Lithium interstitials: maximum shift of a host atom and defect formation energy

Below you will find 8 lithium interstitials. Their maximum shift of a host atom and defect formation energy were computed with PET-OMat-S+D3(BJ) in UPET 0.3.1.

<table>
<tr><th>crystal</th><th>crystal structure</th><th>defect</th><th>max. shift of a host atom (Å)</th><th>defect formation energy (eV)</th></tr>
<tr><td>TiO2</td><td>Pbcn</td><td>Li interstitial, cell of 25 atoms</td><td>0.19</td><td>−1.51</td></tr>
<tr><td>ZrPtSi</td><td>half-Heusler</td><td>Li interstitial, cell of 25 atoms</td><td>0.07</td><td>−0.32</td></tr>
<tr><td>K2BrCl</td><td>P4/mmm</td><td>Li interstitial, cell of 33 atoms</td><td>0.48</td><td>0.45</td></tr>
<tr><td>CsCaH3</td><td>cubic perovskite</td><td>Li interstitial, cell of 41 atoms</td><td>0.38</td><td>0.30</td></tr>
<tr><td>In2CdTe4</td><td>I-4</td><td>Li interstitial, cell of 36 atoms</td><td>0.26</td><td>−1.35</td></tr>
<tr><td>AlGaIn2O6</td><td>P-6m2</td><td>Li interstitial, cell of 31 atoms</td><td>0.15</td><td>0.06</td></tr>
<tr><td>ZrO2</td><td>fluorite</td><td>Li interstitial, cell of 25 atoms</td><td>0.06</td><td>0.83</td></tr>
<tr><td>GaCuTe2</td><td>I-42d</td><td>Li interstitial, cell of 33 atoms</td><td>0.16</td><td>−0.62</td></tr>
</table>

The largest maximum shift of a host atom in the table belongs to the Li interstitial in K2BrCl (0.48 Å). The smallest maximum shift of a host atom belongs to the Li interstitial in ZrO2 (0.06 Å). Knowing the maximum shift of a host atom of one of these crystals tells you little about its defect formation energy. Crystals that contain oxygen (3 of them) have a mean maximum shift of a host atom of 0.13 Å, whereas the other crystals average 0.27 Å.

All defects here are neutral. Their energies refer to atoms exchanged with the pure elements.